A table of density of states near the Fermi level, change in volume per atom and substitution energy for gallium-doped crystals

The table below lists the density of states near the Fermi level, change in volume per atom and substitution energy of 8 gallium-doped crystals, all calculated with PBE+D3(BJ) in VASP 6.6.1.

```
crystal	crystal structure	defect	DOS within 0.4 eV of the Fermi level (states/eV per atom)	change in volume (%)	substitution energy (eV)
ZrSnTe4	P-3m1	Ga-doped, cell of 24 atoms	0.4	-2.0	0.076
TaMoS4	P-6m2	Ga-doped, cell of 24 atoms	0.6	2.2	4.386
NbWTeS3	P3m1	Ga-doped, cell of 24 atoms	0.3	2.6	2.101
TiSnTe4	P3m1	Ga-doped, cell of 24 atoms	0.6	-1.9	-0.101
TiSnSe2S2	P3m1	Ga-doped, cell of 24 atoms	0.3	-4.2	0.265
TaWSe2S2	P-6m2	Ga-doped, cell of 24 atoms	0.3	0.7	3.740
SnO	P4/nmm	Ga-doped, −0.75% biaxial strain in the (001) plane, cell of 32 atoms	0.1	-1.2	0.549
TaNbTe2Se2	P-6m2	Ga-doped, cell of 24 atoms	0.7	1.2	3.059
```

Next, compare change in volume per atom and substitution energy. In this table, a larger change in volume per atom usually goes along with a higher substitution energy. Not every pair follows it. Compare Ga-doped NbWTeS3 and Ga-doped TaWSe2S2: the change in volume per atom of Ga-doped NbWTeS3 is 2.6 %, that of Ga-doped TaWSe2S2 is 0.7 %, but for the substitution energy we find 2.101 eV for Ga-doped NbWTeS3 and 3.740 eV for Ga-doped TaWSe2S2, so the substitution energy of Ga-doped NbWTeS3 is lower. Among these crystals, Ga-doped TaMoS4 has the highest substitution energy (4.386 eV). The lowest value, -0.101 eV, is found for Ga-doped TiSnTe4. Here is another way to group the data. Taking only the 3 crystals that contain tantalum, the mean substitution energy is 3.728 eV. All the others give 0.578 eV. The defects are neutral, and their energies are for atoms exchanged with the pure elements.